Calculated estimated Vickers hardness, band gap, bulk modulus and Debye temperature of crystals of space group Pmm2 that contain arsenic

PBEsol calculations in VASP give the estimated Vickers hardness, band gap, bulk modulus and Debye temperature shown below for 9 crystals of space group Pmm2 that contain arsenic.

```
crystal      estimated Vickers hardness (GPa)  band gap (eV)  bulk modulus (GPa)  elastic Debye temperature (K)
Ga2In2Sb3As                               3.8          0.000                  50                          227.7
Al2GaBAs4                                 7.2          0.660                  82                          397.5
Al8As7P                                   6.1          1.266                  74                          395.0
Al2In2As3P                                5.1          0.845                  67                          310.4
GaInSbAs                                  4.2          0.000                  53                          242.0
Ga4As3P                                   6.9          0.726                  73                          354.7
In4SbAs3                                  3.6          0.000                  52                          222.0
In4SbAsP2                                 4.0          0.000                  56                          244.9
Al6Sb3As2P                                5.1          0.379                  63                          335.1
```

Where the bulk modulus is higher, the band gap is usually larger too. An exception: Al2GaBAs4 has the higher bulk modulus (82 GPa against 67 GPa for Al2In2As3P) but a smaller band gap (0.660 eV against 0.845 eV).